Using PBEsol as implemented in VASP 6.6.1, we computed the gap between filled and empty levels and maximum atomic spin moment of 9 arsenic vacancies. The table below summarizes these values.

| crystal | crystal structure | defect | gap between filled and empty levels (eV) | max. spin moment of an atom (μB) |
|---|---|---|---|---|
| Al2AsP | P-4m2 | As vacancy, cell of 31 atoms | 0.00 | 0.034 |
| AlAs | I-4m2 | As vacancy, −1% biaxial strain in the (001) plane, cell of 31 atoms | 0.00 | 0.034 |
| Al3GaAs2P2 | Pm | As vacancy (next to 4 Al), cell of 31 atoms | 0.00 | 0.041 |
| NiAs2O4 | P4_2/mbc | As vacancy, cell of 27 atoms | 0.12 | 1.589 |
| Al4AsP3 | Cm | As vacancy, cell of 31 atoms | 0.14 | 0.044 |
| K2GeAs2 | Ibam | As vacancy, cell of 29 atoms | 0.14 | 0.110 |
| Al3BAs2P2 | P3m1 | As vacancy (next to 1 Al and 3 B), cell of 31 atoms | 0.19 | 0.157 |
| B3SbAs2 | P3m1 | As vacancy (site 1 of 2), cell of 23 atoms | 0.58 | 0.304 |
| Cs2NaAsO4 | P2_1/m | As vacancy, cell of 31 atoms | 1.02 | 1.209 |

The gap between filled and empty levels and the maximum atomic spin moment largely move together, so a larger gap between filled and empty levels mostly comes with a larger maximum atomic spin moment. Compare the As vacancy in Al3BAs2P2 with the As vacancy in NiAs2O4. The gap between filled and empty levels is larger for the As vacancy in Al3BAs2P2 (0.19 eV against 0.12 eV), but the maximum atomic spin moment of the As vacancy in Al3BAs2P2 is smaller (0.157 μB against 1.589 μB). Of the entries, 5 crystals contain aluminium, and their mean gap between filled and empty levels is 0.07 eV, whereas the remaining crystals average 0.46 eV.